# Young's modulus, bulk modulus, mean nearest-neighbour distance and minimum optical phonon frequency for a set of crystals of three elements

This table records the Young's modulus, bulk modulus, mean nearest-neighbour distance and minimum optical phonon frequency calculated for 10 crystals of three elements. SevenNet 0.13.0 was used with SevenNet-l3i5 throughout.

\begin{tabular}{lrrrr}
\hline
crystal & Young's modulus (GPa) & bulk modulus (GPa) & mean nearest-neighbour distance (Å) & min. optical phonon at Γ (cm⁻¹) \\
\hline
NbSiC2 (P-4m2) & 117 & 183 & 1.9642 & 206.27 \\
VWC (P3m1) & 241 & 260 & 2.0704 & 164.94 \\
MoSiGe (F222) & 167 & 170 & 2.5706 & 91.61 \\
La2AsO2 (I4/mmm) & 71 & 54 & 2.5837 & 84.05 \\
Rb2Sn2O5 (P4/mmm) & 95 & 75 & 2.2463 & 82.42 \\
MnCu7As4 (Amm2) & 59 & 97 & 2.5014 & 43.74 \\
MgZnPt (Imma) & 98 & 121 & 2.6818 & 36.94 \\
AlIn4Sb5 (Cm) & 35 & 38 & 2.7980 & 32.10 \\
LiInTe2 (R-3m) & 34 & 31 & 3.0269 & 31.33 \\
HfGe3Sn4 (P3m1) & 25 & 55 & 2.6415 & 18.11 \\
\hline
\end{tabular}

The largest mean nearest-neighbour distance in the table, 3.0269 Å, was found for LiInTe2. The smallest, 1.9642 Å, was found for NbSiC2. In most cases, a larger mean nearest-neighbour distance went with a lower minimum optical phonon frequency. One counterexample was MoSiGe, whose mean nearest-neighbour distance of 2.5706 Å was larger than that of Rb2Sn2O5, at 2.2463 Å. Its minimum optical phonon frequency, 91.61 cm⁻¹, was nevertheless higher than the 82.42 cm⁻¹ found for Rb2Sn2O5.